Results for films with (101) faces that contain oxygen: mean nearest-neighbour distance and electron affinity

For 9 films with (101) faces that contain oxygen, the table gives the mean nearest-neighbour distance and electron affinity as calculated with r2SCAN in the unnamed code.

```json
[
  {"crystal": "CaMoO4(101)", "crystal structure": "I4_1/a", "film": "4.7 Å", "mean nearest-neighbour distance (Å)": 1.845, "electron affinity (eV)": 2.7},
  {"crystal": "LaZnPO(101)", "crystal structure": "P4/nmm", "film": "7.3 Å", "mean nearest-neighbour distance (Å)": 2.330, "electron affinity (eV)": 1.6},
  {"crystal": "SiO2(101)", "crystal structure": "P4_12_12", "film": "12.3 Å", "mean nearest-neighbour distance (Å)": 1.614, "electron affinity (eV)": 2.3},
  {"crystal": "Bi2TeO2(101)", "crystal structure": "I4/mmm", "film": "7.6 Å", "mean nearest-neighbour distance (Å)": 2.337, "electron affinity (eV)": 3.2},
  {"crystal": "CO2(101)", "crystal structure": "P4_12_12", "film": "9.9 Å", "mean nearest-neighbour distance (Å)": 1.299, "electron affinity (eV)": 4.3},
  {"crystal": "TiO2(101)", "crystal structure": "P4_2/mnm", "film": "9.9 Å", "mean nearest-neighbour distance (Å)": 1.837, "electron affinity (eV)": 4.5},
  {"crystal": "BeO(101)", "crystal structure": "P4_2/mnm", "film": "4.6 Å", "mean nearest-neighbour distance (Å)": 1.518, "electron affinity (eV)": 1.5},
  {"crystal": "LaClO(101)", "crystal structure": "P4/nmm", "film": "14.2 Å", "mean nearest-neighbour distance (Å)": 2.569, "electron affinity (eV)": 1.9},
  {"crystal": "MgTaNbO6(101)", "crystal structure": "P-42_1m", "film": "8.4 Å", "mean nearest-neighbour distance (Å)": 1.896, "electron affinity (eV)": 4.8}
]
```

Of the crystals in the table, MgTaNbO6(101) has the largest electron affinity, 4.8 eV, and BeO(101) the smallest electron affinity, 1.5 eV. In this table, the mean nearest-neighbour distance and the electron affinity are not related in any clear way. For CaMoO4(101) and TiO2(101), the mean nearest-neighbour distance is almost the same (1.845 Å and 1.837 Å), while the electron affinity is 2.7 eV for the first and 4.5 eV for the second.